### Calculated band gaps, crystals of space group P3m1 that contain nitrogen

This table holds band gaps of 9 crystals of space group P3m1 that contain nitrogen. None of it is measured. I calculated everything with LDA in VASP 6.6.1. The geometries come from an earlier PBEsol relaxation. I took the mean atomic mass from the formula, not from the calculations.

```
crystal    mean atomic mass (u)  band gap (eV)
ZrHf2MoN4                 75.02           0.00
GaInAsN                   68.37           0.00
GaInSbN                   80.08           0.00
TiNbCrN3                  39.13           0.00
ScInN2                    46.95           1.06
ScGaN2                    35.67           2.19
GaAlN2                    31.18           2.88
Al2GaN3                   27.62           3.15
ScAlN2                    24.99           3.20
```

ScAlN2 3.20 eV, ScGaN2 2.19 eV, ScInN2 1.06 eV: one element moves down the periodic table, and the band gap goes down at each step. Where the mean atomic mass is higher, the band gap is mostly smaller. Compare ScInN2 and TiNbCrN3. The mean atomic mass of ScInN2 is higher (46.95 u against 39.13 u), but its band gap, 1.06 eV, is larger than that of TiNbCrN3, 0.00 eV. Crystals that contain aluminium (3 of them) show a mean band gap of 3.08 eV. The others show 0.54 eV. With LDA, calculated band gaps usually come out smaller than measured.